This table covers 9 crystals that contain nickel. For each crystal it gives the density of states near the Fermi level and mean nearest-neighbour distance. The values come from calculations with PBE, run in SIESTA.

| crystal | DOS within 0.2 eV of the Fermi level (states/eV per atom) | mean nearest-neighbour distance (Å) |
|---|---|---|
| Al2NiCu4Ag (R3m) | 0.32 | 2.5145 |
| Al6Ni (I4/mmm) | 0.37 | 2.6783 |
| NiPt5SiGe3 (Amm2) | 0.42 | 2.5070 |
| Al3Ni3CuPt (P4mm) | 0.43 | 2.5035 |
| BaNiS2 (P4/nmm) | 0.55 | 2.5182 |
| NiPd2Sn (Pmmn) | 0.56 | 2.7472 |
| NiAs (NiAs type) | 0.61 | 2.4665 |
| AlNiWMo (F-43m) | 0.85 | 2.6590 |
| CrFeNiPt (P4mm) | 0.94 | 2.5476 |

Among these crystals, the density of states near the Fermi level is highest for CrFeNiPt (0.94 states/eV per atom). It is lowest for Al2NiCu4Ag (0.32 states/eV per atom). Sorting these crystals by density of states near the Fermi level gives no clear pattern in the mean nearest-neighbour distance.

The calculations do not settle whether all of these crystals can be made. Some of them are purely hypothetical.